## Computed volume per atom and density for crystals that contain tellurium

Calculated with PBE in VASP, the volume per atom and density of 13 crystals that contain tellurium are collected in the table below. The mean atomic mass is not a calculated result but follows from the formula.

| crystal | mean atomic mass (u) | volume per atom (Å³) | density (g/cm³) |
|---|---|---|---|
| Be7Te (P-3) | 24 | 11.6 | 3.4 |
| Be7Te (P-6) | 24 | 12.8 | 3.1 |
| Pt3Te (P4/mmm) | 178 | 17.6 | 16.8 |
| TeO (P6mm) | 72 | 20.8 | 5.7 |
| CrTe (rock salt) | 90 | 23.4 | 6.4 |
| Te2O (Pn-3m) | 90 | 23.5 | 6.4 |
| MoTeS4 (P6/mmm) | 59 | 27.0 | 3.6 |
| MgZn2Te3 (P6_3mc) | 90 | 31.2 | 4.8 |
| Pb4TeSe3 (Pm-3m) | 149 | 31.5 | 7.9 |
| Cd3TeSe2 (P1) | 104 | 32.0 | 5.4 |
| SnTe (I4mm) | 123 | 33.4 | 6.1 |
| Bi6Te (P-3m1) | 197 | 35.1 | 9.3 |
| In2TeS (P-6m2) | 97 | 58.2 | 2.8 |

- Where the density is higher, the mean atomic mass is usually higher too.
- With a density of 5.7 g/cm³, TeO exceeds In2TeS (2.8 g/cm³) in this respect, yet the mean atomic mass of TeO, 72 u, is lower than that of In2TeS, 97 u.
- Although its atoms are heavier, In2TeS is the less dense of the two because they take up more room, with a volume per atom of 58.2 Å³ against 20.8 Å³ for TeO.
- Of all entries, Pt3Te shows the highest density and In2TeS the lowest, with 16.8 g/cm³ and 2.8 g/cm³ respectively.